I used VASP with optPBE-vdW to calculate the Debye temperature and Young's modulus of 8 crystals that contain oxygen, and the table lists the results.

```
crystal,structure,elastic Debye temperature (K),Young's modulus (GPa)
NbAlO4,P2_12_12,689.25,258
PbO,rock salt,246.20,101
TaNbBi2O8,P2,341.72,130
ScIn2Cu3O6,C2/m,358.14,100
InCuO2,R-3m,334.11,97
CuScO2,R-3m,453.99,123
BaSiO3,cubic perovskite,649.60,300
Mg2GeSnO6,R3,606.08,214
```

A higher Young's modulus usually goes together with a higher Debye temperature in this table. The tendency does not hold for PbO and ScIn2Cu3O6. The Young's modulus is 101 GPa for PbO and 100 GPa for ScIn2Cu3O6, so it is higher for PbO, whereas the Debye temperature of PbO (246.20 K) is lower than that of ScIn2Cu3O6 (358.14 K). Among these crystals, the Debye temperature reaches its maximum of 689.25 K for NbAlO4 and its minimum of 246.20 K for PbO.